Maximum gap near the Fermi level, distance to the site's neighbours and maximum atomic spin moment in point defects in crystals that contain sulfur

The table lists the maximum gap near the Fermi level, distance to the site's neighbours and maximum atomic spin moment of 8 point defects in crystals that contain sulfur. All values were calculated with PBEsol in the unnamed code.

| crystal | crystal structure | defect | max. gap near the Fermi level (eV) | mean distance to neighbours (Å) | max. spin moment of an atom (μB) |
|---|---|---|---|---|---|
| Zn2CdHgS4 | P3m1 | Mn-doped, cell of 32 atoms | 0.6 | 2.391 | 3.97 |
| CuInS2 | I-42d | W-doped, cell of 40 atoms | 0.3 | 2.291 | 0.51 |
| In6TeSe3S2 | – | P-doped, sheet, cell of 36 atoms | 1.1 | 2.516 | 0.24 |
| ZnS | zinc blende | Pt-doped, cell of 32 atoms | 1.0 | 2.356 | 0.74 |
| CdS | wurtzite | 25% Ti | 1.3 | 2.421 | 1.38 |
| CdSO4 | Pmn2_1 | P-doped, cell of 24 atoms | 1.0 | 2.111 | 0.33 |
| CdSbS2Br | C2/m | 25% Se | 1.3 | 2.682 | 0.42 |
| GaInS2 | – | Cd-doped, sheet, cell of 36 atoms | 1.4 | 2.596 | 0.08 |

The distance to the site's neighbours and the maximum gap near the Fermi level tend to rise together. A larger distance to the site's neighbours usually comes with a larger maximum gap near the Fermi level. Not every pair fits. For Mn-doped Zn2CdHgS4 the distance to the site's neighbours is 2.391 Å and the maximum gap near the Fermi level is 0.6 eV. For P-doped CdSO4 they are 2.111 Å and 1.0 eV. The maximum gap near the Fermi level of Mn-doped Zn2CdHgS4 is smaller, although its distance to the site's neighbours is larger. Of all entries, Cd-doped GaInS2 has the largest maximum gap near the Fermi level: 1.4 eV. At the other end is W-doped CuInS2, with 0.3 eV.